What follows are the calculated change in volume per atom, density of states near the Fermi level and distance to the site's neighbours of 6 point defects in crystals that contain copper. The method was PBE, and the program was VASP.

| crystal | crystal structure | defect | change in volume (%) | DOS within 0.4 eV of the Fermi level (states/eV per atom) | mean distance to neighbours (Å) |
|---|---|---|---|---|---|
| CuS | P6_3/mmc | 5.56% As | 0.6 | 0.34 | 2.373 |
| YCuAs2 | P4/nmm | Ga-doped, cell of 32 atoms | 0.3 | 0.28 | 2.477 |
| AlNiCuAg | F-43m | Ge-doped, cell of 32 atoms | 0.4 | 0.41 | 2.588 |
| TiAl4Cu | I-4m2 | Pd-doped, cell of 24 atoms | 0.5 | 0.42 | 2.796 |
| CuAu2Sn3 | P-3m1 | 16.7% Sb | 0.5 | 0.39 | 2.846 |
| Hf2Cu | I4/mmm | Ti-doped, cell of 27 atoms | −0.9 | 0.60 | 2.985 |

Ti-doped Hf2Cu has the largest distance to the site's neighbours in the table. The smallest belongs to CuS with 5.56% As. In most cases, the crystals with the larger distance to the site's neighbours also show the higher density of states near the Fermi level. Ga-doped YCuAs2 and CuS with 5.56% As go against this tendency. Ga-doped YCuAs2 has the larger distance to the site's neighbours, 2.477 Å against 2.373 Å. Yet its density of states near the Fermi level is lower, 0.28 states/eV per atom against 0.34 states/eV per atom.